## Computed values for films with (110) faces: ionisation energy, minimum direct gap and electron affinity

Calculated with HSE06@PBE in GPAW 26.7.0, the ionisation energy, minimum direct gap and electron affinity of 10 films with (110) faces are set out below. Each structure had first been relaxed with PBE.

| crystal | crystal structure | film | ionisation energy (eV) | minimum direct gap (eV) | electron affinity (eV) |
|---|---|---|---|---|---|
| SnS2(110) | I-42d | 15.2 Å | 7.35 | 2.5 | 4.9 |
| Ga2O3(110) | C2/m | 6.0 Å | 8.62 | 4.0 | 4.7 |
| ZrSiO4(110) | F-43m | 8.8 Å | 7.15 | 2.8 | 4.4 |
| HgTe(110) | – | 7 Å, Te at the surface | 5.35 | 1.3 | 4.1 |
| AgInTe2(110) | I-42d | 9.3 Å | 5.66 | 1.6 | 4.0 |
| SiS2(110) | I-42d | 12.0 Å | 7.53 | 3.6 | 3.9 |
| PbTe(110) | rock salt | 13.9 Å | 5.06 | 1.3 | 3.8 |
| SnPb2S3(110) | I4/mmm | 11.9 Å | 4.70 | 1.6 | 3.0 |
| RbNaHI(110) | P4mm | 9.2 Å | 5.31 | 4.2 | 1.3 |
| Na4H3F(110) | P4/mmm | 7.2 Å | 5.06 | 4.4 | 0.7 |

At 4.9 eV, the electron affinity of SnS2(110) is the largest in the table. The electron affinity of Na4H3F(110), at 0.7 eV, is the smallest. There is a general tendency for a larger electron affinity to be accompanied by a higher ionisation energy. Compare ZrSiO4(110) with SiS2(110): the electron affinity is 4.4 eV for ZrSiO4(110) and 3.9 eV for SiS2(110), so larger for ZrSiO4(110), whereas the ionisation energy of ZrSiO4(110), 7.15 eV, is lower than that of SiS2(110), 7.53 eV.